Using VASP, the volume per atom, formation energy and minimum direct gap of the 9 crystals of space group P4/mmm collected in this table were computed with PBE.

```
crystal      volume per atom (Å³)  formation energy (eV/atom)  minimum direct gap (eV)
SiPbB12                      10.4                        0.29                     0.40
Hf3SnO8                      11.0                       -2.94                     1.74
Ca2TaAlO6                    11.9                       -3.00                     2.31
NaCuO                        14.7                       -0.91                     1.36
Ba4Zr5PbO15                  15.0                       -3.15                     3.29
Sr2GaAgO4                    15.8                       -1.98                     1.68
CsLaNb2O7                    16.1                       -2.88                     1.88
YBi2IO4                      18.9                       -1.97                     1.79
NaCuCl2                      19.5                       -0.99                     1.24
```

- Moving to entries with a higher formation energy, one usually finds that the minimum direct gap is smaller.
- One deviation concerns NaCuO and NaCuCl2, where the formation energy is higher for NaCuO (-0.91 eV/atom, compared with -0.99 eV/atom for NaCuCl2) but the minimum direct gap of NaCuO (1.36 eV) is larger than that of NaCuCl2 (1.24 eV).
- Across the table, the minimum direct gap ranges from 0.40 eV for SiPbB12 to 3.29 eV for Ba4Zr5PbO15.